Table of band gaps for crystals of space group R-3m that contain oxygen

This table holds calculated band gaps for 12 crystals of space group R-3m that contain oxygen. The calculations used HSE03 and were run in VASP. Before these calculations, I relaxed the crystal structures with PBEsol. Unlike the other columns, the mean atomic mass follows from the formula alone and needs no calculation.

```
crystal	mean atomic mass (u)	band gap (eV)
LuOF	69.99	6.7
YOF	41.30	6.4
ScOF	26.65	6.0
LaOF	57.97	5.6
NaScO2	24.99	5.6
LiCoO2	24.47	3.9
NaCoO2	28.48	3.7
CuScO2	35.12	3.4
NaInO2	42.45	3.3
AlCuO2	30.63	3.2
GaCuO2	41.32	2.2
InAgO2	63.67	1.4
```

Of the crystals in the table, LuOF has the largest band gap, at 6.7 eV, and InAgO2 has the smallest band gap, at 1.4 eV. Across the table, the mean atomic mass and the band gap vary without a clear pattern between them. Averaged over the 4 crystals that contain fluorine, the band gap is 6.2 eV. For the rest it is 3.3 eV. Along ScOF 6.0 eV, YOF 6.4 eV, LaOF 5.6 eV, where one element moves down its group, the band gap follows no steady trend. Although YOF and GaCuO2 match closely in mean atomic mass (41.30 u against 41.32 u), their band gap is clearly different (6.4 eV against 2.2 eV).